# Computed Poisson's ratio and transverse speed of sound for a set of crystals that contain tungsten

MACE 0.3.16 calculations at the MACE-MPA-0 level supplied the Poisson's ratio and transverse speed of sound of the 10 crystals that contain tungsten collected here.

```
crystal,structure,Poisson's ratio,transverse speed of sound (km/s)
TaW2Mo,P2/m,0.333,2.73
HfWMoC2,R3m,0.334,2.80
HfWSiGe,Pmmm,0.353,2.26
TaCo6W,P-6m2,0.304,2.96
AgW2,Fmmm,0.378,1.60
Ni4WMo3,P-6m2,0.425,1.98
PtRuW6,P4/mmm,0.431,1.46
ZrAlWC,P6_3mc,0.269,3.09
WMo3N4,P-3m1,0.287,4.44
VWO5,Pmn2_1,0.320,3.13
```

Crystals with a higher transverse speed of sound tend to have a lower Poisson's ratio. The rule does not hold for every pair. HfWMoC2 has a higher transverse speed of sound than TaW2Mo (2.80 km/s against 2.73 km/s), yet a higher Poisson's ratio (0.334 against 0.333). Of all the crystals listed, PtRuW6 has the highest Poisson's ratio (0.431) and ZrAlWC the lowest Poisson's ratio (0.269).